# Calculated density, Young's modulus, refractive index and bulk modulus of crystals that contain oxygen

Calculated with PBE in VASP 6.6.1, the density, Young's modulus, refractive index and bulk modulus of 14 crystals that contain oxygen are set out below.

```
crystal    structure  density (g/cm³)  Young's modulus (GPa)  long-wavelength refractive index  bulk modulus (GPa)
Hf2SiSnO8         P2             7.85                  222.3                               2.1                 196
Ba2HfTiO6       Amm2             6.95                  210.2                               2.2                 130
GaCuO2      P6_3/mmc             6.00                  153.6                               2.4                 149
Na2LaLuO4      I-4m2             5.97                  123.9                               1.9                  94
ScAlAg2O4      P-3m1             5.72                  120.9                               2.4                 134
Ba2CaMoO6       I4/m             5.58                   90.0                               2.2                 110
Na2TaNbO6      Fm-3m             5.49                  269.9                               2.4                 188
AlIn2BO6         R32             5.14                  138.2                               2.0                 136
LiNbTeO6          R3             5.08                  215.6                               2.3                 109
Ca2WSeO8         I-4             4.91                   88.3                               1.9                  76
NaSbO2          C2/c             4.54                   44.0                               2.1                  30
SiO2        P4_2/mnm             4.13                  484.3                               1.9                 270
LiScO2         P-6m2             3.00                  151.3                               2.0                 130
Si2P2O        Cmc2_1             2.35                   83.1                               2.7                  38
```

There is a general tendency for a higher Young's modulus to be accompanied by a higher bulk modulus. LiNbTeO6 is an exception: its Young's modulus is higher than that of ScAlAg2O4 (215.6 GPa against 120.9 GPa), yet its bulk modulus is lower (109 GPa against 134 GPa). Another exception is found for Ba2HfTiO6 and AlIn2BO6. Of the two, Ba2HfTiO6 has the higher Young's modulus, at 210.2 GPa against 138.2 GPa, but its bulk modulus (130 GPa) is lower than that of AlIn2BO6 (136 GPa). Of the crystals listed, SiO2 has the highest Young's modulus (484.3 GPa) and NaSbO2 the lowest Young's modulus (44.0 GPa). The 3 crystals that contain silicon have a mean Young's modulus of 263.2 GPa, against 146.0 GPa for the rest. Calculations of this kind do not show whether all of these crystals can be made, and some of them exist only on paper.